This brief collects calculated values of Young's modulus and volume per atom for 13 crystals of space group P-6m2 that contain nitrogen. All calculations were done with PBE in VASP 6.6.1. Compared with measurement, PBE usually gives slightly larger volumes and therefore slightly lower densities.

\begin{tabular}{lrr}
\hline
crystal & Young's modulus (GPa) & volume per atom (Å³) \\
\hline
Nb3CN2 & 455 & 11.12 \\
NbMoN2 & 367 & 10.43 \\
Zr3MoN4 & 239 & 11.57 \\
WMo3N4 & 543 & 10.17 \\
Ti2NCl & 255 & 12.52 \\
TaVN2 & 570 & 9.88 \\
Sc3AlN4 & 193 & 12.77 \\
Ba6BiSbN2 & 22 & 34.96 \\
VWN2 & 555 & 9.54 \\
Zr2TaNbN4 & 399 & 11.37 \\
Ta2Nb3N5 & 550 & 10.94 \\
ScV2BrN2 & 175 & 13.19 \\
YAlN2 & 135 & 14.16 \\
\hline
\end{tabular}

As a rule, the volume per atom is smaller where the Young's modulus is higher, though the trend is not strict. One exception is Nb3CN2. Its Young's modulus of 455 GPa is higher than the 367 GPa of NbMoN2, but its volume per atom, 11.12 Å³, is larger than that of NbMoN2, 10.43 Å³. Taking only the 3 crystals that contain tantalum, the Young's modulus averages 506 GPa. The remaining crystals average 294 GPa.